**Sheets that contain selenium: electron affinity and minimum direct gap**

These 13 sheets that contain selenium are listed with their electron affinity and minimum direct gap, which we calculated with HSE06@PBE in GPAW 26.7.0. The atoms sit where a prior r2SCAN+D3(BJ) relaxation put them.

```
crystal             form  electron affinity (eV)  minimum direct gap (eV)
InSe            4 layers                     3.9                      2.0
SnSe2           2 layers                     5.1                      1.7
ZrHfSe2S2   single layer                     4.7                      1.7
AlSe            5 layers                     3.3                      2.9
HfSeS           5 layers                     4.8                      1.5
HfSe2           2 layers                     4.6                      2.4
GaSe            4 layers                     3.6                      2.0
Hf3Se5S     single layer                     4.6                      2.4
GeAsSe          2 layers                     3.6                      2.6
GeSn3Se8    single layer                     5.2                      1.2
ZrHf2Se2S4  single layer                     4.7                      2.0
ZrHfSe3S        2 layers                     4.8                      1.4
ZrHf2Se6    single layer                     4.6                      1.6
```

Minimum direct gap and electron affinity roughly move against each other: where the minimum direct gap is larger, the electron affinity is mostly smaller. Take HfSe2 and GaSe: the minimum direct gap is larger for HfSe2 (2.4 eV against 2.0 eV), but the electron affinity is larger (4.6 eV against 3.6 eV).